## Table of bulk modulus and shear modulus for crystals of space group R-3

Here we look at 17 crystals of space group R-3. Their bulk modulus and shear modulus were calculated with PBEsol in VASP and are given in the table.

| crystal | bulk modulus (GPa) | shear modulus (GPa) |
|---|---|---|
| Hf3GeO8 | 258 | 102 |
| ZrSn3O8 | 219 | 103 |
| Al2O3 | 199 | 132 |
| ZnGeO3 | 186 | 56 |
| MgTiO3 | 175 | 90 |
| Li2TaAsO6 | 172 | 116 |
| CdGeO3 | 166 | 55 |
| Li2TaSbO6 | 156 | 105 |
| CdSnO3 | 144 | 45 |
| In2O3 | 131 | 60 |
| CdPbO3 | 125 | 38 |
| SrCaC2O6 | 74 | 27 |
| Zn3CdSe8 | 66 | 27 |
| MgGeSe3 | 62 | 21 |
| TlSbO3 | 33 | 20 |
| NaPF6 | 9 | 9 |
| LiTaF6 | 5 | 8 |

The highest shear modulus belongs to Al2O3 (132 GPa). The lowest shear modulus belongs to LiTaF6 (8 GPa). On the whole, the bulk modulus goes up with the shear modulus: where the shear modulus is higher, the bulk modulus tends to be higher too. The tendency does not hold everywhere. Compare Li2TaSbO6 and ZnGeO3: the shear modulus is 105 GPa for Li2TaSbO6 and 56 GPa for ZnGeO3, while the bulk modulus is 156 GPa for Li2TaSbO6 and 186 GPa for ZnGeO3, so the bulk modulus of Li2TaSbO6 is lower. A similar exception appears for Li2TaAsO6 and Hf3GeO8. Here the shear modulus of Li2TaAsO6 is higher, 116 GPa against 102 GPa for Hf3GeO8, but the bulk modulus of Li2TaAsO6 is lower: 172 GPa compared with 258 GPa.